A survey of bulk modulus, Young's modulus and elastic constant C13 in crystals of space group I-4

For 15 crystals of space group I-4 we collect here the bulk modulus, Young's modulus and elastic constant C13, obtained from calculations with SevenNet-0 in SevenNet.

| crystal | bulk modulus (GPa) | Young's modulus (GPa) | C13 (GPa) |
|---|---|---|---|
| YV2InO8 | 137 | 101.60 | 102.32 |
| La2NbVO8 | 112 | 92.14 | 79.41 |
| Zn4SiSnO8 | 111 | 85.30 | 98.54 |
| Mg4SiGeO8 | 94 | 106.18 | 75.93 |
| Si9Ge | 89 | 117.86 | 63.77 |
| BeMoO4 | 73 | 62.12 | 62.88 |
| InCu2BTe4 | 52 | 35.63 | 46.64 |
| ZnAgPO4 | 51 | 48.15 | 39.45 |
| Mg2SiSnAs4 | 46 | 39.87 | 38.28 |
| In5As4P | 44 | 48.39 | 34.07 |
| CuAgHgSnTe4 | 40 | 24.46 | 36.26 |
| Cu2SnPbTe4 | 36 | 18.55 | 32.34 |
| MgAlGaSe4 | 34 | 45.81 | 27.78 |
| AlGaCdSe4 | 28 | 39.13 | 23.12 |
| MgGa2Te4 | 22 | 26.53 | 18.56 |

The Young's modulus and the bulk modulus broadly go together: where the Young's modulus is higher, the bulk modulus is usually higher as well. A counterexample is provided by Si9Ge and La2NbVO8. With a Young's modulus of 117.86 GPa, Si9Ge lies above La2NbVO8 at 92.14 GPa, but its bulk modulus, at 89 GPa, is lower than the 112 GPa found for La2NbVO8. In this set, no crystal exceeds Si9Ge in Young's modulus (117.86 GPa), and none falls below Cu2SnPbTe4 (18.55 GPa). A word of caution is in order. Such calculations do not establish that all of these crystals can be made, and some exist only on paper.